**Table of minimum direct gaps for crystals of three elements**

For 10 crystals of three elements, the minimum direct gaps were calculated with PBEsol+D3(BJ) in GPAW. The results are listed in the table below. Structural relaxation preceded the calculations and was done with PBEsol. The mean atomic mass is not a calculated result. It follows directly from the chemical formula.

| crystal | structure | mean atomic mass (u) | minimum direct gap (eV) |
|---|---|---|---|
| Cd5TeSe4 | Imm2 | 100.55 | 0.288 |
| Si2GeO6 | C2 | 24.98 | 4.887 |
| LaAlO3 | cubic perovskite | 42.78 | 3.519 |
| CaMg2As2 | P-3m1 | 47.71 | 1.591 |
| AlGaO3 | R3c | 28.94 | 4.003 |
| MgZn3O4 | P3m1 | 35.56 | 1.089 |
| NaLiSe2 | P6_3/mmc | 46.97 | 0.475 |
| Li2GeO3 | Cmc2_1 | 22.42 | 3.812 |
| SiGeO4 | P-42_1m | 27.45 | 2.958 |
| K2CuP | Cmcm | 43.18 | 1.358 |

Si2GeO6 has the largest minimum direct gap in the table (4.887 eV). The smallest minimum direct gap is found for Cd5TeSe4 (0.288 eV). There is a general tendency for the mean atomic mass to be lower where the minimum direct gap is larger.

CaMg2As2 and MgZn3O4 run against this tendency. Although the minimum direct gap of CaMg2As2 is larger, 1.591 eV as against 1.089 eV, its mean atomic mass (47.71 u) is higher than that of MgZn3O4 (35.56 u). The mean minimum direct gap is 3.378 eV for the 6 crystals that contain oxygen and 0.928 eV for all others.